Calculated electron affinity, minimum direct gap and ionisation energy for films with (110) faces

For 10 films with (110) faces, we calculated the electron affinity, minimum direct gap and ionisation energy with HSE06@PBE in GPAW, and the results are gathered in the table below. Before these calculations, the structures were relaxed with a different method, r2SCAN.

| crystal | crystal structure | film | electron affinity (eV) | minimum direct gap (eV) | ionisation energy (eV) |
|---|---|---|---|---|---|
| SrCaTe2(110) | P4/mmm | 12.9 Å | 2.36 | 2.7 | 5.0 |
| C(110) | diamond | 3.8 Å, H-capped | 0.89 | 3.6 | 4.5 |
| CdS(110) | zinc blende | 12.4 Å | 4.30 | 2.3 | 6.6 |
| Sr2HfSiO6(110) | Fm-3m | 10.9 Å | 3.43 | 2.9 | 6.3 |
| SrCl2(110) | fluorite | 17.1 Å | 1.29 | 5.9 | 7.1 |
| CdGeP2(110) | I-42d | 6.1 Å | 4.56 | 1.3 | 5.8 |
| InAgS2(110) | Pna2_1 | 10.6 Å | 4.79 | 1.8 | 6.6 |
| LaSO(110) | Cmce | 10.7 Å | 1.33 | 3.0 | 4.2 |
| Li2S(110) | antifluorite | 6.0 Å | 1.94 | 4.3 | 6.1 |
| AlSb(110) | zinc blende | 13.1 Å | 3.88 | 1.9 | 5.1 |

- For the minimum direct gap, the two extremes are SrCl2(110), at 5.9 eV, and CdGeP2(110), at 1.3 eV.
- There is a general tendency for the minimum direct gap to be smaller in crystals whose electron affinity is larger.
- Not every pair follows this. Although CdS(110) has a larger electron affinity than AlSb(110) (4.30 eV against 3.88 eV), its minimum direct gap is larger (2.3 eV against 1.9 eV).
- Averaged over the 3 crystals that contain strontium, the minimum direct gap is 3.8 eV, compared with 2.6 eV for the remaining crystals.